# Mean nearest-neighbour distance, lattice parameter b and formation energy for crystals of space group P2/m

For 14 crystals of space group P2/m, GPAW 26.7.0 calculations at the LDA level give the mean nearest-neighbour distance, lattice parameter b and formation energy shown below.

```
crystal	mean nearest-neighbour distance (Å)	b (Å)	formation energy (eV/atom)
MoTeSe2C2	2.15	2.865	0.85
NbCrC	2.00	2.954	-0.31
TaNbN2	2.14	3.067	-1.38
ZrHfTi2N4	2.13	3.073	-2.12
NbRuN2	2.09	3.146	-0.58
PtSnO4	1.98	3.165	-1.44
HfPtS4	2.42	3.558	-1.03
InCdS2Cl	2.52	3.656	-0.66
PtSnS4	2.40	3.704	-0.34
CoPtRu2Si8	2.34	3.821	-0.43
Al2Si2TeS	2.37	3.826	-0.42
FeRuTe4	2.52	3.883	-0.35
TaMo5	2.68	4.416	-0.07
TaW5	2.70	4.451	-0.06
```

Lattice parameter b ranges from 2.865 Å for MoTeSe2C2 to 4.451 Å for TaW5. Crystals with a larger mean nearest-neighbour distance mostly have a larger lattice parameter b as well. Against this tendency, the mean nearest-neighbour distance of MoTeSe2C2 exceeds that of PtSnO4 (2.15 Å against 1.98 Å), while its lattice parameter b is smaller: 2.865 Å against 3.165 Å. A further exception is HfPtS4 against CoPtRu2Si8: its mean nearest-neighbour distance is larger (2.42 Å against 2.34 Å), but its lattice parameter b is smaller (3.558 Å against 3.821 Å).